Computed density and volume per atom of crystals that contain tellurium

Below are 10 crystals that contain tellurium. For each one, the table shows the density and volume per atom that come out of our PBE calculations in VASP.

| crystal | density (g/cm³) | volume per atom (Å³) |
|---|---|---|
| Sc3TeBr (Pm-3m) | 4.53 | 25.11 |
| SiTe7 (P-43m) | 4.54 | 42.15 |
| MgCdTe3 (R-3m) | 4.79 | 36.02 |
| TiIn2Te3 (P6mm) | 5.28 | 34.63 |
| TiNb2Te4 (R-3m) | 5.41 | 32.62 |
| NbTe7 (P-3m1) | 5.44 | 37.65 |
| BiTe (zinc blende) | 5.91 | 47.33 |
| CdTe4 (P4/mmm) | 5.93 | 34.85 |
| Si2Bi2Te (P-3m1) | 6.58 | 30.35 |
| Bi2Te3 (I4/mmm) | 8.18 | 32.53 |

Density goes up and down with no clear relation to volume per atom in these crystals. The density follows from two numbers: the mean atomic mass and the volume per atom. Dividing the first, in u, by the second, in Å³, and multiplying by 1.6605 gives g/cm³.